The table below lists the maximum shift of a host atom, defect formation energy and outward shift of the neighbours of 10 point defects in crystals that contain aluminium, all calculated with PET-MAD-S 1.6 in UPET 0.3.1.

```
crystal,crystal structure,defect,max. shift of a host atom (Å),defect formation energy (eV),mean outward shift of neighbours (Å)
Al3GaSbAs3,R3m,"Ga vacancy, cell of 31 atoms",0.55,3.354,-0.2
Al2GaIn3Sb6,Cm,"Sb vacancy (site 6 of 6), cell of 35 atoms",3.10,3.266,-0.7
AlGaSe3,R-3,"Ga vacancy, cell of 29 atoms",0.27,2.786,0.0
AlGa5As6,Cm,"As-on-Ga antisite (site 3 of 5), cell of 24 atoms",0.11,2.172,0.1
TiAl2,I4_1/amd,"Ti-on-Al antisite (next to 8 Al and 4 Ti), cell of 24 atoms",0.07,1.934,0.0
Al5W,P6_322,"Al vacancy (site 1 of 3), cell of 35 atoms",0.11,1.466,0.0
TiAl6Mo,C2/m,"Mo-on-Al antisite (next to 8 Al, 1 Mo and 3 Ti), cell of 24 atoms",0.09,1.026,0.0
Al4CuRu,R-3m,"Cu-on-Ru antisite, cell of 24 atoms",0.02,0.572,0.0
MgAl2Ir,Heusler,"Mg-on-Al antisite, cell of 32 atoms",0.06,0.384,0.0
Al3Pd4Si,R3,"Al-on-Si antisite, cell of 32 atoms",0.05,-0.824,0.0
```

The Sb vacancy in Al2GaIn3Sb6 has the largest maximum shift of a host atom in the table at 3.10 Å, while the Cu-on-Ru antisite in Al4CuRu has the smallest at 0.02 Å. On the whole, a larger maximum shift of a host atom goes along with a higher defect formation energy in this set. The trend breaks for the Sb vacancy in Al2GaIn3Sb6 relative to the Ga vacancy in Al3GaSbAs3, where a larger maximum shift of a host atom (3.10 Å rather than 0.55 Å) comes with a defect formation energy that is lower, namely 3.266 eV rather than 3.354 eV. Splitting the table, the 4 crystals that contain gallium come to a mean maximum shift of a host atom of 1.01 Å, and the others to 0.07 Å. For all of these, the defects are neutral and the energies are referenced to atoms exchanged with the pure elements.